This section turns to 12 crystals that contain copper, whose minimum direct gap and formation energy were computed with LAK as implemented in VASP 6.6.1 and are listed in the table that follows.

| crystal | minimum direct gap (eV) | formation energy (eV/atom) |
|---|---|---|
| AlCuS2 (R3m) | 0.288 | -0.909 |
| CuInS2 (P-4m2) | 0.487 | -0.776 |
| CuSiAsS (R3m) | 0.672 | -0.387 |
| Cu2WSnO6 (R-3) | 0.780 | -1.652 |
| NaCuSe (P4/nmm) | 0.870 | -0.721 |
| TaCuN2 (R-3m) | 1.152 | -0.778 |
| CuTeCN (P6_3mc) | 1.540 | 0.236 |
| LiTaCu2Te4 (P-42m) | 1.603 | -0.494 |
| YCuS2 (P-4m2) | 2.019 | -1.485 |
| LiTaCu2Se4 (P-42m) | 2.119 | -0.820 |
| LiTaCu2S4 (P-42m) | 2.458 | -1.021 |
| CuCSN (P6_3mc) | 2.546 | -0.011 |

The formation energy offers little guidance as to the minimum direct gap here, since the two show no clear connection across the table. The 3 crystals that contain nitrogen have a mean formation energy of -0.184 eV/atom, while the remaining ones have a mean of -0.918 eV/atom. Within this set, CuTeCN has the highest formation energy, at 0.236 eV/atom, whereas Cu2WSnO6 has the lowest formation energy, at -1.652 eV/atom.